## Formation energies of crystals that contain antimony

The following table gives the formation energies of 10 crystals that contain antimony, as calculated with LDA in GPAW. Values of the mean atomic mass were taken from the chemical formula and did not come from the calculations. Whether all of these crystals could be prepared was not shown by the calculations, and several existed only in theory.

| crystal | structure | formation energy (eV/atom) | mean atomic mass (u) |
|---|---|---|---|
| Ga3In2AuSb6 | P3m1 | -0.045 | 114 |
| Ag3Sb | Cu3Au type | 0.036 | 111 |
| AlGa3In2Sb6 | P3m1 | -0.112 | 100 |
| AlGa4InSb6 | Pm | -0.119 | 96 |
| AlGaIn2Sb3As | Pm | -0.133 | 96 |
| Hf2Be2AlSb | P-6m2 | -0.248 | 87 |
| Al3GaSb4 | I2_12_12_1 | -0.152 | 80 |
| SrLiSb | Pnma | -1.026 | 72 |
| LiSbSe2 | Cm | -0.638 | 72 |
| K5AuSbP | P6_3mc | -0.461 | 68 |

The formation energy was highest for Ag3Sb, at 0.036 eV/atom, and lowest for SrLiSb, at -1.026 eV/atom. A tendency was apparent for the formation energy to be higher in crystals whose mean atomic mass was higher.

An exception to this tendency was SrLiSb: its mean atomic mass was higher than that of K5AuSbP (72 u against 68 u), yet its formation energy was lower (-1.026 eV/atom against -0.461 eV/atom). Separating the 5 crystals that contain gallium from the others gave a mean formation energy of -0.112 eV/atom for the former and -0.467 eV/atom for the latter.